The following table gives the volume per atom, net spin moment per atom and lattice parameter c of 8 crystals of space group I4/mcm that contain germanium, as calculated with PBE+U in VASP 6.6.1.

```
crystal     volume per atom (Å³)  net moment per atom (μB)  c (Å)
EuRh9Ge4                    16.2                     0.496  12.50
Eu3In4Ge                    30.0                     0.000  12.51
GdCo9Ge4                    13.0                     0.024  11.80
EuCo9Ge4                    13.3                     0.013  11.88
EuGd4Si2Ge                  26.1                     4.734  13.97
GdNi9Ge4                    13.2                     0.519  11.74
Gd3Ag4Ge                    23.8                     2.771  11.79
Ca4GdSiGe2                  27.1                     0.000  14.66
```

The lattice parameter c ranged from 11.74 Å for GdNi9Ge4 to 14.66 Å for Ca4GdSiGe2. Crystals with a larger volume per atom generally also had a larger lattice parameter c. An exception to this tendency was Gd3Ag4Ge: its volume per atom was larger than that of EuCo9Ge4 (23.8 Å³ against 13.3 Å³), yet its lattice parameter c was smaller (11.79 Å against 11.88 Å).